For 14 crystals that contain strontium, the following table gives the shear modulus and elastic constant C12. These values come from calculations with SevenNet-l3i5, carried out in SevenNet.

```
crystal,shear modulus (GPa),C12 (GPa)
Sr2ZrPbO6 (P4/mmm),68.2,105
Sr2HfTiO6 (P4mm),79.5,103
Sr2HfSnO6 (P4/m),89.7,94
Sr3LiNbO6 (R-3c),45.4,75
Sr2NbAsO6 (P4/mmm),64.2,70
SrCaCu2S4 (P4/mmm),22.4,62
SrZrNi4Si4 (P4mm),38.8,62
Sr2Ni2O5 (P4/mmm),45.5,50
SrMg2CO (P3m1),36.0,47
Sr2Cd5Co5 (P-6m2),21.7,36
SrZn2Ga2 (P4/nmm),15.6,32
BaSrNF (R3m),26.2,26
Ba2Sr2P2O (I4/mmm),22.7,25
SrMg2N2 (P4mm),20.0,20
```

The table suggests that the shear modulus follows the elastic constant C12 in the same direction, so that a higher elastic constant C12 generally goes along with a higher shear modulus. Compare SrCaCu2S4 with SrMg2CO: SrCaCu2S4 has the higher elastic constant C12, 62 GPa against 47 GPa, while its shear modulus of 22.4 GPa is lower than the 36.0 GPa of SrMg2CO. Of all the crystals in the table, Sr2HfSnO6 has the highest shear modulus, at 89.7 GPa, whereas SrZn2Ga2 has the lowest shear modulus, at 15.6 GPa.